### Computed shear modulus, elastic constant C13 and volume per atom for a set of crystals of space group I4/mmm

This table gives calculated shear modulus, elastic constant C13 and volume per atom for 11 crystals of space group I4/mmm. The method is PET-OMat-S, and the program is UPET.

\begin{tabular}{lrrr}
\hline
crystal & shear modulus (GPa) & C13 (GPa) & volume per atom (Å³) \\
\hline
Hf4NbC5 & 175.9 & 104 & 12.28 \\
ZrTi2N3 & 140.0 & 131 & 10.61 \\
SnPb2SeS2 & 23.2 & 14 & 27.32 \\
ThRu2Sn2 & 30.9 & 94 & 21.86 \\
TaBe12 & 142.3 & 57 & 8.64 \\
Cr2Al & 99.7 & 57 & 12.86 \\
Ta2MoC3 & 183.4 & 138 & 10.97 \\
Hf2Pd & 43.2 & 118 & 19.55 \\
BaMnPb2 & 10.3 & 16 & 33.82 \\
HfTaGe & 72.7 & 80 & 18.41 \\
Ba2La2CuO6 & 41.9 & 49 & 17.56 \\
\hline
\end{tabular}

The shear modulus and the elastic constant C13 tend to rise together: a higher shear modulus usually comes with a higher elastic constant C13. TaBe12 and Hf2Pd go against the tendency. With 142.3 GPa against 43.2 GPa, the shear modulus of TaBe12 is higher, while its elastic constant C13, 57 GPa, is lower than that of Hf2Pd, 118 GPa. Cr2Al and ThRu2Sn2 also break the trend. The shear modulus of Cr2Al is higher (99.7 GPa vs. 30.9 GPa), but its elastic constant C13 is lower (57 GPa vs. 94 GPa). The highest elastic constant C13 belongs to Ta2MoC3 (138 GPa), the lowest elastic constant C13 to SnPb2SeS2 (14 GPa).